Calculated volume per atom and minimum direct gap for 10 crystals that contain fluorine (r2SCAN+rVV10+SOC, the unnamed code).

```
crystal          volume per atom (Å³)  minimum direct gap (eV)
CsAsF6 (R-3)                    16.08                      6.9
CaHfF6 (Fm-3m)                  19.05                      8.1
CaZrF6 (Fm-3m)                  19.25                      7.7
CaSnF6 (Fm-3m)                  18.53                      6.6
RbAsF6 (R-3)                    14.31                      6.7
CaSiF6 (Fm-3m)                  15.07                      8.2
CaCdPF (P4/nmm)                 18.14                      1.6
CaTiF6 (Fm-3m)                  17.34                      5.4
CdPbPF (P4/nmm)                 19.83                      1.1
TlAsF6 (R-3)                    14.41                      5.2
```

CaSiF6 has the largest minimum direct gap, at 8.2 eV. CdPbPF has the smallest, at 1.1 eV. Between the minimum direct gap and the volume per atom there is no clear connection in this set. CaHfF6 and CaSiF6 have nearly the same minimum direct gap (8.1 eV and 8.2 eV) but clearly different volumes per atom (19.05 Å³ and 15.07 Å³). The minimum direct gap goes up steadily as one element is swapped for the next down its group (CaTiF6 5.4 eV, CaZrF6 7.7 eV, CaHfF6 8.1 eV).